**Volume per atom, density and band gap across crystals that contain oxygen**

The following table covers 12 crystals that contain oxygen and gives their volume per atom, density and band gap as calculated with PBE+U in SIESTA. The formula alone sets the mean atomic mass, so this column is not a calculated result. Whether all of these crystals can be made lies outside what these calculations show, and some of them exist only on paper.

```
crystal     structure  volume per atom (Å³)  mean atomic mass (u)  density (g/cm³)  band gap (eV)
K2TaBiO6        Fm-3m                14.276                    56              6.6          0.000
K2TaVO6         Fm-3m                12.119                    41              5.6          0.760
TaVO5            Cmcm                16.301                    45              4.5          1.049
WMoO6            P2_1                14.439                    47              5.4          1.130
TaVO4           P-4m2                10.275                    49              8.0          1.680
K2TaNbO6          R3m                13.177                    45              5.6          2.070
Sr2ZrTiO6      P4/mmm                13.547                    41              5.0          2.590
HfTiO4           P2/c                13.182                    48              6.1          3.023
BiVO4        I4_1/amd                15.209                    54              5.9          3.036
Ba3Zr2SnO9       Cmmm                15.077                    57              6.3          3.131
Pb3As2O8           C2                16.239                    69              7.1          3.149
Mg2TiGeO6          R3                10.557                    27              4.2          3.272
```

The band gap gives no useful indication of the mean atomic mass here.